### Computed effective electron mass, density, formation energy and volume per atom for crystals that contain barium

We calculated the effective electron mass, density, formation energy and volume per atom of 8 crystals that contain barium with PBE+D3(BJ), using VASP 6.6.1, and list them in the following table.

```
crystal     structure  electron mass (mₑ)  density (g/cm³)  formation energy (eV/atom)  volume per atom (Å³)
BaPbF4         P4/nmm               0.608              6.5                       -3.13                 17.80
Ba2SnPbF8        P4mm               0.638              5.8                       -3.12                 17.83
BaZrI2O2         P4mm               0.684              5.8                       -2.47                 24.56
BaSnF4         P4/nmm               0.646              5.2                       -3.16                 17.59
BaSiN2            R3m               0.242              5.1                       -0.28                 15.72
Ba3Na3BiP2        P-6               0.219              4.6                       -0.78                 30.48
Ba2SnPbCl8       P4mm               0.598              4.3                       -1.89                 28.50
BaCaH4          P-6m2               0.448              3.6                       -0.48                 14.06
```

Ba3Na3BiP2 sits at the bottom of the effective electron mass range with 0.219 mₑ, and BaZrI2O2 at the top with 0.684 mₑ. The formation energy is usually lower where the effective electron mass is larger. BaZrI2O2 runs against this trend: its effective electron mass is larger than that of BaPbF4 (0.684 mₑ against 0.608 mₑ), yet its formation energy is higher (-2.47 eV/atom against -3.13 eV/atom). For BaPbF4 and Ba2SnPbCl8, the effective electron mass is almost the same, 0.608 mₑ and 0.598 mₑ, whereas the formation energy is clearly different, -3.13 eV/atom and -1.89 eV/atom.